This entry collects band gap, density of states near the Fermi level and surface energy for 6 films that contain thallium. The values come from PBE calculations carried out in GPAW.

| crystal | crystal structure | film | band gap (eV) | DOS within 0.2 eV of the Fermi level (states/eV per atom) | surface energy (J/m²) |
|---|---|---|---|---|---|
| InTl(11-20) | R-3m | 10.4 Å | 0.00 | 0.6 | 0.32 |
| TlCu2Te2(101) | I4/mmm | 3.9 Å | 0.00 | 0.3 | 0.18 |
| TlSe(10-10) | P6_3/mmc | 9.0 Å | 0.00 | 0.5 | 0.12 |
| Tl2WCl6(111) | Fm-3m | 17.4 Å | 0.00 | 1.2 | 0.04 |
| NaTl(110) | CsCl type | 16.3 Å | 0.00 | 0.5 | 0.25 |
| TlBi(110) | zinc blende | 7.4 Å | 0.00 | 0.2 | 0.21 |

The density of states near the Fermi level and the surface energy do not appear to be related in any consistent way here. The surface energy is highest for InTl(11-20), at 0.32 J/m², and lowest for Tl2WCl6(111), at 0.04 J/m².